This table gathers calculated band gaps for 11 crystals that contain indium. The calculations were done in CP2K 2026.2 with PBEsol. A note on structures. These were relaxed with PBE before the calculations here. Unlike the other columns, the mean atomic mass needs no calculation. The formula gives it.

```
crystal	mean atomic mass (u)	band gap (eV)
In2S3 (R-3)	65.16	0.169
In6Sb5P (P-3m1)	110.72	0.000
NbInO4 (Pban)	45.29	1.997
InAu3O2 (Pmma)	122.95	0.000
In3Pt3Sn2 (Pmm2)	145.89	0.000
Y2ScInN4 (R3m)	49.20	0.777
CaIn10Hg (P6/mmm)	115.74	0.000
Y2Sc4Al3GaIn2N12 (C2)	37.75	1.558
Sc4Al3InN8 (C2/m)	30.48	0.974
ScAlIn2N4 (Pmm2)	44.70	0.754
In2CuSn (P4/mmm)	102.97	0.000
```

The mean atomic mass and the band gap tend to move in opposite directions in this table. A crystal with a higher mean atomic mass will most often have a smaller band gap. A few may break the pattern. The trend does not hold for every pair. Compare NbInO4 with Sc4Al3InN8. The mean atomic mass of NbInO4 is 45.29 u, that of Sc4Al3InN8 is 30.48 u. But the band gap of NbInO4 is larger, at 1.997 eV against 0.974 eV. The mean band gap is 1.095 eV for the 3 crystals that contain aluminium. It is 0.368 eV for the others in the table.